Listed here are 13 crystals of space group R3 together with their elastic constant C33, minimum optical phonon frequency, longitudinal speed of sound and lattice parameter a, each calculated with rigid-ion Morse in LAMMPS 22 Jul 2025.

| crystal | C33 (GPa) | min. optical phonon at Γ (cm⁻¹) | longitudinal speed of sound (km/s) | a (Å) |
|---|---|---|---|---|
| MgZnSi2O6 | 364.01 | 173 | 8.2 | 4.8082 |
| CrFe3O6 | 347.13 | 218 | 8.4 | 4.9657 |
| MgZnGe2O6 | 309.11 | 169 | 7.4 | 4.9478 |
| AlCuSn2O6 | 293.31 | 82 | 6.1 | 5.1430 |
| LiAlSn2O6 | 286.98 | 164 | 6.8 | 5.1884 |
| BaTiFe2O6 | 259.64 | 118 | 6.6 | 5.3464 |
| SrSc2TiO6 | 248.32 | 134 | 7.7 | 5.4275 |
| Mg2TiSnO6 | 241.29 | 190 | 7.4 | 5.1936 |
| Ti2MnZnO6 | 239.06 | 143 | 7.2 | 5.1234 |
| BaFe2SnO6 | 227.93 | 116 | 6.1 | 5.4314 |
| BaZrFe2O6 | 214.65 | 120 | 6.4 | 5.4724 |
| CaZnSn2O6 | 165.43 | 123 | 6.0 | 5.3918 |
| CaZn5O6 | 149.07 | 109 | 5.8 | 5.8382 |

On the whole, the longitudinal speed of sound is higher where the minimum optical phonon frequency is higher, though the tendency is not strict. The tendency does not hold for LiAlSn2O6 and SrSc2TiO6. Although the minimum optical phonon frequency of LiAlSn2O6 is higher (164 cm⁻¹, compared with 134 cm⁻¹), its longitudinal speed of sound of 6.8 km/s is lower than the 7.7 km/s of SrSc2TiO6. Likewise, CaZnSn2O6 does not follow the tendency when set beside BaTiFe2O6. Its minimum optical phonon frequency is higher (123 cm⁻¹ against 118 cm⁻¹ for BaTiFe2O6), and yet its longitudinal speed of sound (6.0 km/s) is lower than that of BaTiFe2O6 (6.6 km/s). Of the crystals in the table, CrFe3O6 has the highest minimum optical phonon frequency (218 cm⁻¹) and AlCuSn2O6 the lowest (82 cm⁻¹).